For 8 films that contain arsenic, net spin moment per atom, density of states near the Fermi level and work function were calculated with LDA, using SIESTA 5.4.2. All geometries come from an earlier relaxation with PBEsol.

| crystal | crystal structure | film | net moment per atom (μB) | DOS within 0.2 eV of the Fermi level (states/eV per atom) | work function (eV) |
|---|---|---|---|---|---|
| CaMnFeAs2(100) | I-4m2 | 5.7 Å | 0.89 | 0.79 | 3.566 |
| KMnFeAs2(110) | Cmme | 9.7 Å | 0.65 | 0.74 | 3.730 |
| BaCr2As2(101) | I4/mmm | 11.5 Å | 1.00 | 0.75 | 4.076 |
| MnCoAs(100) | Pmm2 | 12.4 Å | 0.98 | 0.88 | 4.213 |
| BaCoNiAs2(100) | I-4m2 | 4.0 Å | 0.11 | 0.84 | 4.404 |
| MnGaFeAs(001) | P2_1 | 14.0 Å | 0.91 | 0.88 | 4.592 |
| Fe2Sb3As(010) | – | 13 Å, As at the surface | 0.20 | 0.67 | 4.764 |
| Mn3Sb2As(10-10) | – | 10 Å, As at the surface | 1.51 | 0.76 | 4.799 |

Sorting by the density of states near the Fermi level leaves the net spin moment per atom without a clear pattern.